This table holds calculated values of the density, volume per atom and band gap for 9 crystals that contain oxygen. The calculations were done in VASP 6.6.1 at the PBEsol level. Unlike the other columns, the mean atomic mass needs no calculation of the crystal. The formula fixes it.

| crystal | structure | density (g/cm³) | volume per atom (Å³) | band gap (eV) | mean atomic mass (u) |
|---|---|---|---|---|---|
| InCuO2 | I-42d | 6.37 | 13.7 | 0.00 | 52.59 |
| NaMoO2 | R-3m | 6.13 | 10.2 | 0.00 | 37.73 |
| SnSeO | P2_13 | 6.90 | 17.2 | 0.00 | 71.23 |
| ZnCdWO4 | Pmc2_1 | 8.70 | 11.6 | 0.00 | 60.80 |
| Sr2CaWO6 | I4/m | 5.99 | 13.7 | 3.01 | 49.52 |
| Nb2CO | Imm2 | 8.04 | 11.0 | 0.00 | 53.46 |
| TaFePb2O6 | Pmm2 | 9.84 | 12.6 | 0.00 | 74.72 |
| BPSO3 | P1 | 2.63 | 12.8 | 4.75 | 20.31 |
| Re2WO9 | P4/mmm | 7.17 | 13.5 | 0.00 | 58.35 |

There is a general tendency for the density to be higher in crystals whose mean atomic mass is higher. Not every pair follows this. Although SnSeO has a higher mean atomic mass than Nb2CO (71.23 u against 53.46 u), its density is lower (6.90 g/cm³ against 8.04 g/cm³). Although the atoms in SnSeO are heavier than in Nb2CO, the crystal of SnSeO is less dense. The volumes per atom explain this completely: 17.2 Å³ for SnSeO and 11.0 Å³ for Nb2CO. Since density depends only on mass and volume per atom, the larger volume decides the matter. The density ranges from 2.63 g/cm³ for BPSO3 up to 9.84 g/cm³ for TaFePb2O6.

These calculations are silent on whether the crystals can be made in practice. Several of them may exist only on paper.